**Young's modulus, bulk modulus and elastic constant C44 of crystals of space group P4mm**

Each of the 10 crystals of space group P4mm below appears with its Young's modulus, bulk modulus and elastic constant C44. The values come from calculations with PET-OMat-S in UPET.

```
crystal     Young's modulus (GPa)  bulk modulus (GPa)  C44 (GPa)
Co3Cu3Sb2                     133               124.0         50
BaTiAl4Au4                     20                75.5          1
K2Mg2BiSb                      32                20.1         10
NiIrRuGe                      173               226.5         80
Co2NiCu4Pt                    184               167.9        102
Al3CoPtIr                     158               190.1        104
Ti3Ta3C4N2                    419               284.1        135
MnFeNi9Pd                     225               181.2        120
HfV2WN2                       309               249.4        102
CoNi4Pd2Pt                    203               184.4        107
```

The bulk modulus ranges from 20.1 GPa for K2Mg2BiSb to 284.1 GPa for Ti3Ta3C4N2. As a rule, the crystals with the higher bulk modulus also show the higher Young's modulus. NiIrRuGe and MnFeNi9Pd run against this trend: NiIrRuGe has the higher bulk modulus (226.5 GPa against 181.2 GPa), yet its Young's modulus is lower, 173 GPa against 225 GPa.